Distance to the site's neighbours and substitution energy, sulfur-doped crystals

The table below holds distance to the site's neighbours and substitution energy for 14 sulfur-doped crystals. All values were calculated with MACE-MPA-0 using MACE 0.3.16.

```json
[
  {"crystal": "NaNO2", "crystal structure": "Imm2", "defect": "S-doped, cell of 32 atoms", "mean distance to neighbours (Å)": 1.512, "substitution energy (eV)": -1.55},
  {"crystal": "OsSe2", "crystal structure": "Pa-3", "defect": "S-doped, cell of 24 atoms", "mean distance to neighbours (Å)": 2.452, "substitution energy (eV)": -0.14},
  {"crystal": "Ge", "crystal structure": "diamond", "defect": "S-doped, cell of 54 atoms", "mean distance to neighbours (Å)": 2.493, "substitution energy (eV)": 0.55},
  {"crystal": "SiGe", "crystal structure": "zinc blende", "defect": "S-doped, cell of 54 atoms", "mean distance to neighbours (Å)": 2.455, "substitution energy (eV)": 0.70},
  {"crystal": "NiBr2", "crystal structure": "–", "defect": "S-doped, sheet, cell of 36 atoms", "mean distance to neighbours (Å)": 2.290, "substitution energy (eV)": 0.73},
  {"crystal": "Nb2CN", "crystal structure": "Imm2", "defect": "S-doped, cell of 32 atoms", "mean distance to neighbours (Å)": 2.400, "substitution energy (eV)": 1.07},
  {"crystal": "ZrNCl", "crystal structure": "–", "defect": "S-doped, sheet, cell of 24 atoms", "mean distance to neighbours (Å)": 2.516, "substitution energy (eV)": 1.88},
  {"crystal": "TiZnCl2O2", "crystal structure": "–", "defect": "S-doped, sheet, cell of 24 atoms", "mean distance to neighbours (Å)": 2.298, "substitution energy (eV)": 1.88},
  {"crystal": "ZrNbN2", "crystal structure": "P-6m2", "defect": "S-doped, cell of 36 atoms", "mean distance to neighbours (Å)": 2.418, "substitution energy (eV)": 2.24},
  {"crystal": "BaAl5O9", "crystal structure": "P6_3/mmc", "defect": "S-doped, cell of 30 atoms", "mean distance to neighbours (Å)": 2.225, "substitution energy (eV)": 2.70},
  {"crystal": "Si5GeN8", "crystal structure": "Pm", "defect": "S-doped, cell of 42 atoms", "mean distance to neighbours (Å)": 2.109, "substitution energy (eV)": 2.79},
  {"crystal": "Cs2BrCl", "crystal structure": "P4/mmm", "defect": "S-doped, +1.2% biaxial strain in the (001) plane, cell of 32 atoms", "mean distance to neighbours (Å)": 3.887, "substitution energy (eV)": 2.85},
  {"crystal": "Si3N4", "crystal structure": "P6_3/m", "defect": "S-doped, cell of 28 atoms", "mean distance to neighbours (Å)": 2.092, "substitution energy (eV)": 3.17},
  {"crystal": "NbGaO4", "crystal structure": "C2/m", "defect": "S-doped, cell of 36 atoms", "mean distance to neighbours (Å)": 2.249, "substitution energy (eV)": 4.04}
]
```

Of all entries, S-doped NbGaO4 has the highest substitution energy and S-doped NaNO2 the lowest (4.04 eV and -1.55 eV). Checked substitution energy against distance to the site's neighbours: no clear connection in these data.

Energies are for neutral defects, with atoms taken from or returned to the pure elements.